Computed density and volume per atom for crystals that contain indium

For 12 crystals that contain indium, the table lists density and volume per atom. These are calculated values, obtained with r2SCAN in VASP 6.6.1. The mean atomic mass isn't a calculated result, of course: it follows directly from the formula.

| crystal | structure | mean atomic mass (u) | density (g/cm³) | volume per atom (Å³) |
|---|---|---|---|---|
| GaIn3P4 | P-43m | 67 | 4.60 | 24.29 |
| InP3 | Cu3Au type | 52 | 4.83 | 17.84 |
| Al2InN3 | Imm2 | 35 | 4.90 | 11.91 |
| InP3 | Fm-3m | 52 | 5.10 | 16.92 |
| InB3As4 | P-43m | 56 | 5.41 | 17.16 |
| GaIn3As4 | Amm2 | 89 | 5.48 | 27.04 |
| In3SbAs2 | P3m1 | 103 | 5.54 | 30.75 |
| In4Sb3As | P-43m | 112 | 5.57 | 33.54 |
| In2Sb | antifluorite | 117 | 5.80 | 33.51 |
| InO2 | P6_3/mmc | 49 | 5.83 | 13.95 |
| MgIn2N2 | R-3m | 56 | 6.43 | 14.56 |
| InSb3 | Cu3Au type | 120 | 7.36 | 27.08 |

If you compare two crystals, the one with the higher mean atomic mass usually has the larger volume per atom as well. MgIn2N2 has a higher mean atomic mass than InP3 (Cu3Au type) (56 u against 52 u), but its volume per atom, 14.56 Å³, is smaller than that of InP3 (Cu3Au type), 17.84 Å³.

Likewise, InSb3 has a mean atomic mass of 120 u and In4Sb3As one of 112 u, so the mean atomic mass of InSb3 is higher. Even so, the volume per atom of InSb3 (27.08 Å³) is smaller than that of In4Sb3As (33.54 Å³). The mean volume per atom is 31.22 Å³ for the 4 crystals that contain antimony and 17.96 Å³ for all the others. Of all the crystals here, In4Sb3As has the largest volume per atom (33.54 Å³) and Al2InN3 the smallest (11.91 Å³).